**Computed mean nearest-neighbour distance, Young's modulus and formation energy of crystals that contain iodine**

The data cover 10 crystals that contain iodine. Their mean nearest-neighbour distance, Young's modulus and formation energy were computed in SevenNet 0.13.0 at the SevenNet-l3i5+D3(BJ) level. The mean atomic mass follows directly from the formula of each crystal.

| crystal | mean nearest-neighbour distance (Å) | Young's modulus (GPa) | formation energy (eV/atom) | mean atomic mass (u) |
|---|---|---|---|---|
| CaPb2I6 (P3m1) | 3.199 | 14.72 | -1.263 | 135.1 |
| Ba2SrPbI2Cl2F4 (Pm) | 2.796 | 36.32 | -2.890 | 80.8 |
| LaYI2O2 (Imma) | 2.650 | 45.89 | -2.955 | 85.6 |
| ZrHfI4Cl4 (P2) | 2.568 | 12.27 | -1.570 | 91.9 |
| Na2InH4IO4 (P4/nmm) | 1.445 | 33.51 | -1.341 | 29.6 |
| LaY3I4O4 (I4mm) | 2.630 | 48.02 | -2.934 | 81.4 |
| LaYI6 (R3) | 3.040 | 13.86 | -1.786 | 123.7 |
| CuAgI2 (P3m1) | 2.643 | 19.10 | -0.307 | 106.3 |
| ZnI2O6 (P3) | 1.873 | 51.93 | -0.731 | 46.1 |
| La3YI4O4 (I4mm) | 2.680 | 45.47 | -2.979 | 89.8 |

In most cases, the crystal with the higher Young's modulus has the lower mean atomic mass. Some pairs break this pattern. Against the trend, the mean atomic mass of LaYI2O2 is higher than that of Na2InH4IO4, at 85.6 u against 29.6 u. This holds although the Young's modulus of LaYI2O2 is higher, at 45.89 GPa against 33.51 GPa. For the 5 crystals that contain oxygen, the Young's modulus averages 44.96 GPa. For all others it averages 19.25 GPa.